Band gap and effective electron mass of crystals that contain gallium

Listed are 11 crystals that contain gallium with their band gap and effective electron mass, as calculated with WC in SIESTA 5.4.2. Structures had previously been relaxed with PBE. Unlike the other quantities, the mean atomic mass is taken from the formula rather than calculated.

| crystal | structure | mean atomic mass (u) | band gap (eV) | electron mass (mₑ) |
|---|---|---|---|---|
| Ga6P5N | P31m | 48.93 | 0.5 | 0.100 |
| Sc2AlGaO6 | R3 | 28.26 | 4.4 | 0.592 |
| Sc2GaN3 | Immm | 33.61 | 0.8 | 0.374 |
| Al2Ga3As5 | I-4m2 | 63.77 | 0.7 | 0.047 |
| GaBP2 | P3m1 | 35.62 | 0.3 | 0.311 |
| ScGaCu2O4 | P312 | 38.22 | 1.5 | 0.558 |
| LuScGa2O6 | P-3m1 | 45.54 | 2.3 | 0.330 |
| Al2Ga2InP5 | Cm | 46.31 | 1.5 | 0.352 |
| AlGa5As2P4 | P3m1 | 54.11 | 0.5 | 0.215 |
| AlGaSe3 | Cc | 66.72 | 1.2 | 0.175 |
| Al2Ga3P5 | I-4m2 | 41.80 | 1.4 | 0.309 |

Al2Ga3As5 has the smallest effective electron mass (0.047 mₑ), and Sc2AlGaO6 the largest (0.592 mₑ). The mean atomic mass broadly runs against the effective electron mass: crystals whose effective electron mass is larger mostly have a lower mean atomic mass. Al2Ga2InP5 departs from this: its effective electron mass is larger than that of GaBP2 (0.352 mₑ against 0.311 mₑ), yet its mean atomic mass is higher (46.31 u against 35.62 u). Averaged over the 3 crystals that contain oxygen, the effective electron mass is 0.493 mₑ, compared with 0.235 mₑ for the rest.